The table below lists formation energy, density, density of states near the Fermi level and mean nearest-neighbour distance for 8 crystals that contain ruthenium, all calculated with PBEsol in VASP.

```
crystal    structure  formation energy (eV/atom)  density (g/cm³)  DOS within 0.2 eV of the Fermi level (states/eV per atom)  mean nearest-neighbour distance (Å)
La2NiRuO6     P4/mmm                     -2.2177             7.66                                                        0.5                               2.0618
RuWMoB2         Cmmm                     -0.3165            12.24                                                        0.7                               2.1599
Al5Ru           Pmmm                     -0.2383             4.38                                                        0.4                               2.6100
Co5RuW2         Amm2                     -0.1032            13.61                                                        0.9                               2.4914
Ir3Ru7          P3m1                     -0.0304            15.74                                                        0.8                               2.6322
RhRu5            R32                     -0.0001            12.62                                                        0.9                               2.6316
PtRhRu2         P3m1                      0.0314            15.03                                                        1.2                               2.6444
Ni2Ir3Ru        P3m1                      0.0513            17.00                                                        1.3                               2.5470
```

There is a tendency for density of states near the Fermi level and formation energy to rise together: where the density of states near the Fermi level is higher, the formation energy is usually higher too. Compare La2NiRuO6 with Al5Ru: La2NiRuO6 has the higher density of states near the Fermi level, 0.5 states/eV per atom against 0.4 states/eV per atom, while its formation energy of -2.2177 eV/atom is lower than the -0.2383 eV/atom of Al5Ru. Of all entries, Ni2Ir3Ru shows the highest density of states near the Fermi level, 1.3 states/eV per atom, and Al5Ru the lowest, 0.4 states/eV per atom.